## Crystals that contain iodine: density and volume per atom

Let us work through a set of 6 crystals that contain iodine. Their density and volume per atom were calculated with GPAW 26.7.0 at the PBEsol+D3(BJ) level and are listed below. The mean atomic mass listed here follows from the formula and does not depend on the calculations.

```
crystal,density (g/cm³),volume per atom (Å³),mean atomic mass (u)
TlI (CsCl type),8.300,33.14,166
CsI (CsCl type),5.042,42.78,130
CsSnI3 (cubic perovskite),4.803,43.72,126
GeI2 (CdI2 type),5.590,32.32,109
CuI (zinc blende),6.167,25.64,95
KI (rock salt),3.441,40.05,83
```

The density ranges from 3.441 g/cm³ for KI up to 8.300 g/cm³ for TlI. Now compare volume per atom with density. On the whole, the crystals with a larger volume per atom are the ones whose density is lower.

A departure from this is found for TlI and GeI2. Although the volume per atom of TlI is larger (33.14 Å³ versus 32.32 Å³), its density is higher (8.300 g/cm³ versus 5.590 g/cm³). The reason TlI is denser than GeI2, even with more volume per atom, is the mean atomic mass, 166 u for TlI against 109 u for GeI2.